### Bulk modulus, Poisson's ratio and maximum zone-centre phonon frequency without LO shift computed for crystals of four elements

This entry recorded the bulk modulus, Poisson's ratio and maximum zone-centre phonon frequency without LO shift of 17 crystals of four elements. All values were calculated at the PET-MAD-S 1.6+D3(BJ) level with UPET.

<table>
<tr><th>crystal</th><th>bulk modulus (GPa)</th><th>Poisson's ratio</th><th>max. phonon at Γ, no LO shift (cm⁻¹)</th></tr>
<tr><td>Li2BiSbO6 (R3)</td><td>130</td><td>0.22</td><td>736</td></tr>
<tr><td>TiSnSe3S (P3m1)</td><td>39</td><td>0.25</td><td>322</td></tr>
<tr><td>BiAsN2F2 (C2/c)</td><td>43</td><td>0.24</td><td>906</td></tr>
<tr><td>Al3GaBiAs3 (R3m)</td><td>61</td><td>0.26</td><td>379</td></tr>
<tr><td>LiHfAlPd (F-43m)</td><td>125</td><td>0.28</td><td>413</td></tr>
<tr><td>BiSb3Te3Se3 (Cm)</td><td>32</td><td>0.26</td><td>193</td></tr>
<tr><td>SrCaI2F2 (R-3m)</td><td>23</td><td>0.31</td><td>268</td></tr>
<tr><td>YScInN3 (Pmmm)</td><td>184</td><td>0.24</td><td>640</td></tr>
<tr><td>BiSbS2I2 (Pmc2_1)</td><td>21</td><td>0.28</td><td>311</td></tr>
<tr><td>Zn2Cd3Te3S2 (R3m)</td><td>49</td><td>0.38</td><td>314</td></tr>
<tr><td>LiWBiO6 (Imma)</td><td>99</td><td>0.21</td><td>970</td></tr>
<tr><td>BiSb3Te4Se2 (Pm)</td><td>29</td><td>0.25</td><td>180</td></tr>
<tr><td>Zn4HgSe2S3 (R3m)</td><td>67</td><td>0.33</td><td>336</td></tr>
<tr><td>ZnCd4Te3Se2 (R3m)</td><td>45</td><td>0.35</td><td>220</td></tr>
<tr><td>TiMo3Se2S6 (Cm)</td><td>42</td><td>0.24</td><td>411</td></tr>
<tr><td>AlGaInAs3 (P3m1)</td><td>64</td><td>0.27</td><td>370</td></tr>
<tr><td>Y2ScInN4 (I-4m2)</td><td>178</td><td>0.23</td><td>471</td></tr>
</table>

Of the crystals listed, LiWBiO6 had the highest maximum zone-centre phonon frequency without LO shift, 970 cm⁻¹, and BiSb3Te4Se2 had the lowest maximum zone-centre phonon frequency without LO shift, 180 cm⁻¹. The table showed a tendency for crystals of higher maximum zone-centre phonon frequency without LO shift to have a higher bulk modulus.

The tendency did not hold for BiAsN2F2 and Zn4HgSe2S3. With a higher maximum zone-centre phonon frequency without LO shift (906 cm⁻¹ against 336 cm⁻¹), BiAsN2F2 nevertheless had the lower bulk modulus of the two (43 GPa against 67 GPa). Divided into the 3 crystals that contain lithium and the remaining ones, the table gave mean values of maximum zone-centre phonon frequency without LO shift of 706 cm⁻¹ and 380 cm⁻¹. For LiHfAlPd the maximum zone-centre phonon frequency without LO shift came to 413 cm⁻¹ and for TiMo3Se2S6 to 411 cm⁻¹, almost the same, yet the bulk modulus was 125 GPa for LiHfAlPd and 42 GPa for TiMo3Se2S6.